**Defect formation energy and maximum gap near the Fermi level for a set of point defects in crystals that contain gallium**

Listed here are 10 point defects in crystals that contain gallium with their defect formation energy and maximum gap near the Fermi level, calculated with PBE+D3(BJ) in GPAW 26.7.0.

```json
[
  {"crystal": "GaInS2", "crystal structure": "P-6m2", "defect": "In-on-Ga antisite, cell of 32 atoms", "defect formation energy (eV)": 0.25, "max. gap near the Fermi level (eV)": 1.1},
  {"crystal": "GaIn3Se2S2", "crystal structure": "R3m", "defect": "S vacancy (site 2 of 2), cell of 31 atoms", "defect formation energy (eV)": 2.61, "max. gap near the Fermi level (eV)": 0.5},
  {"crystal": "GaSe", "crystal structure": "R3m", "defect": "Se interstitial, cell of 29 atoms", "defect formation energy (eV)": 0.94, "max. gap near the Fermi level (eV)": 0.6},
  {"crystal": "Ga3InSe2S2", "crystal structure": "P3m1", "defect": "S-on-Se antisite (next to 3 In), cell of 32 atoms", "defect formation energy (eV)": -0.41, "max. gap near the Fermi level (eV)": 0.9},
  {"crystal": "Ga4Te2SeS", "crystal structure": "P3m1", "defect": "H interstitial, cell of 33 atoms", "defect formation energy (eV)": 1.20, "max. gap near the Fermi level (eV)": 0.5},
  {"crystal": "Ga8Se7S", "crystal structure": "P3m1", "defect": "Se vacancy (site 3 of 7), cell of 47 atoms", "defect formation energy (eV)": 2.77, "max. gap near the Fermi level (eV)": 0.5},
  {"crystal": "GaInSe2", "crystal structure": "P-6m2", "defect": "Se vacancy (next to 3 Ga), cell of 31 atoms", "defect formation energy (eV)": 3.08, "max. gap near the Fermi level (eV)": 0.3},
  {"crystal": "Ga8Se5S3", "crystal structure": "P3m1", "defect": "S vacancy (site 1 of 3), cell of 47 atoms", "defect formation energy (eV)": 3.28, "max. gap near the Fermi level (eV)": 0.5},
  {"crystal": "Ga3InS4", "crystal structure": "P3m1", "defect": "Ga vacancy (site 1 of 3), cell of 31 atoms", "defect formation energy (eV)": 2.68, "max. gap near the Fermi level (eV)": 0.8},
  {"crystal": "AlGa2AsP2", "crystal structure": "P3m1", "defect": "As vacancy, cell of 23 atoms", "defect formation energy (eV)": 3.00, "max. gap near the Fermi level (eV)": 0.2}
]
```

The highest defect formation energy in the table is that of the S vacancy in Ga8Se5S3, 3.28 eV. The lowest is that of the S-on-Se antisite in Ga3InSe2S2, -0.41 eV. The maximum gap near the Fermi level tends to fall as the defect formation energy rises. Compare the S vacancy in Ga8Se5S3 and the As vacancy in AlGa2AsP2. The defect formation energy is 3.28 eV for the S vacancy in Ga8Se5S3 and 3.00 eV for the As vacancy in AlGa2AsP2. The maximum gap near the Fermi level of the S vacancy in Ga8Se5S3, 0.5 eV, is nevertheless larger than that of the As vacancy in AlGa2AsP2, 0.2 eV. The defects are neutral. Their energies are for atoms exchanged with the pure elements.